**Computed Fermi velocities in crystals of two elements**

For 7 crystals of two elements I calculated the Fermi velocities with r2SCAN, using Quantum ESPRESSO, and the following table sets out the results. For the structures I relied on a prior relaxation with PBE, a separate method from the one behind these numbers. Unlike the other values, the mean atomic mass follows from the chemical formula and not from the calculations.

```json
[
  {"crystal": "RuSi (NiAs type)", "mean Fermi velocity (×10⁵ m/s)": 2.4, "mean atomic mass (u)": 64.58},
  {"crystal": "NiAg (WC type)", "mean Fermi velocity (×10⁵ m/s)": 3.5, "mean atomic mass (u)": 83.28},
  {"crystal": "MoN (zinc blende)", "mean Fermi velocity (×10⁵ m/s)": 3.8, "mean atomic mass (u)": 54.98},
  {"crystal": "VSi (Amm2)", "mean Fermi velocity (×10⁵ m/s)": 4.7, "mean atomic mass (u)": 39.51},
  {"crystal": "TiSi (Cmmm)", "mean Fermi velocity (×10⁵ m/s)": 4.7, "mean atomic mass (u)": 37.98},
  {"crystal": "ScH2 (fluorite)", "mean Fermi velocity (×10⁵ m/s)": 6.1, "mean atomic mass (u)": 15.66},
  {"crystal": "AlP2 (P6/mmm)", "mean Fermi velocity (×10⁵ m/s)": 11.9, "mean atomic mass (u)": 29.64}
]
```

At one end of the range in Fermi velocity stands AlP2 with 11.9 ×10⁵ m/s, at the other RuSi with 2.4 ×10⁵ m/s. Where the mean atomic mass is higher, the Fermi velocity is mostly lower. Compare NiAg and RuSi. The mean atomic mass is 83.28 u for NiAg and 64.58 u for RuSi, the Fermi velocity 3.5 ×10⁵ m/s and 2.4 ×10⁵ m/s. Here the crystal with the higher mean atomic mass has the higher Fermi velocity, contrary to the trend.